# Change in volume per atom, maximum gap near the Fermi level and distance to the site's neighbours results for point defects in crystals that contain molybdenum

The table below lists the change in volume per atom, maximum gap near the Fermi level and distance to the site's neighbours of 13 point defects in crystals that contain molybdenum, calculated with r2SCAN+D3(BJ) in the unnamed plane-wave code.

| crystal | crystal structure | defect | change in volume (%) | max. gap near the Fermi level (eV) | mean distance to neighbours (Å) |
|---|---|---|---|---|---|
| Mo4TeSe4S3 | Pm | P-doped, cell of 24 atoms | -1.407 | 0.335 | 2.4075 |
| MoSeS | P-6m2 | Sb-doped, cell of 24 atoms | 3.950 | 0.358 | 2.5480 |
| MoSe2 | P6_3/mmc | Mg-doped, cell of 24 atoms | 1.773 | 0.395 | 2.6004 |
| WMoSe2S2 | P3m1 | Br-doped, cell of 36 atoms | 0.776 | 0.449 | 2.6394 |
| Mo2Te3Se | P3m1 | Br-doped, cell of 24 atoms | 0.804 | 0.543 | 2.6559 |
| WMoS4 | P-3m1 | Br-doped, cell of 48 atoms | 0.441 | 0.678 | 2.6431 |
| W2Mo2TeSe7 | Cm | Bi-doped, cell of 48 atoms | 0.212 | 0.704 | 2.8751 |
| WMoSeS3 | P3m1 | V-doped, cell of 24 atoms | -1.091 | 0.709 | 2.3620 |
| W3MoS8 | P-6m2 | V-doped, cell of 48 atoms | -0.671 | 0.762 | 2.3442 |
| W2Mo3Se7S3 | Cm | P-doped, cell of 30 atoms | -0.981 | 0.787 | 2.4111 |
| MoS2 | R3m | 3.12% As | -0.355 | 0.854 | 2.5258 |
| Mo4Se5S3 | Cm | W-doped, cell of 24 atoms | 0.100 | 0.982 | 2.4974 |
| SrMoO4 | I4_1/a | Ba-doped, cell of 48 atoms | 1.821 | 4.190 | 2.6864 |

In most cases, the crystals with the larger distance to the site's neighbours also showed the larger change in volume per atom. Bi-doped W2Mo2TeSe7 and Sb-doped MoSeS went against this trend. Bi-doped W2Mo2TeSe7 had the larger distance to the site's neighbours of the two (2.8751 Å against 2.5480 Å), yet its change in volume per atom was smaller: 0.212 % against 3.950 %. Bi-doped W2Mo2TeSe7 came out with the largest distance to the site's neighbours, 2.8751 Å. At the other end, V-doped W3MoS8 gave 2.3442 Å.